**Crystals of space group Pmmm that contain palladium: mean nearest-neighbour distance, formation energy and density**

This page collects 7 crystals of space group Pmmm that contain palladium together with their mean nearest-neighbour distance, formation energy and density, which we calculated with PBEsol using VASP.

| crystal | mean nearest-neighbour distance (Å) | formation energy (eV/atom) | density (g/cm³) |
|---|---|---|---|
| Ta2Ni5Pd5 | 2.6094 | −0.29 | 12.42 |
| Nb2Ni5Pd5 | 2.6100 | −0.24 | 10.58 |
| V2Ni5Pd5 | 2.5395 | −0.16 | 10.28 |
| Fe2CoNi4Pd | 2.4601 | −0.04 | 9.50 |
| Fe2Ni5Pd | 2.4730 | −0.06 | 9.47 |
| MnFeCoPd | 2.5341 | 0.09 | 9.05 |
| ZnAl6Pd | 2.7128 | −0.21 | 4.49 |

The formation energy and the mean nearest-neighbour distance broadly move in opposite directions here, with a higher formation energy typically paired with a smaller mean nearest-neighbour distance. One exception to this is ZnAl6Pd, which has a higher formation energy than Ta2Ni5Pd5 (−0.21 eV/atom against −0.29 eV/atom), yet its mean nearest-neighbour distance of 2.7128 Å is larger than the 2.6094 Å of Ta2Ni5Pd5. The series V2Ni5Pd5 2.5395 Å, Nb2Ni5Pd5 2.6100 Å, Ta2Ni5Pd5 2.6094 Å replaces one element by the next heavier one in its group, but the mean nearest-neighbour distance neither rises nor falls all the way. ZnAl6Pd shows the largest mean nearest-neighbour distance in this set, 2.7128 Å, and Fe2CoNi4Pd the smallest, 2.4601 Å.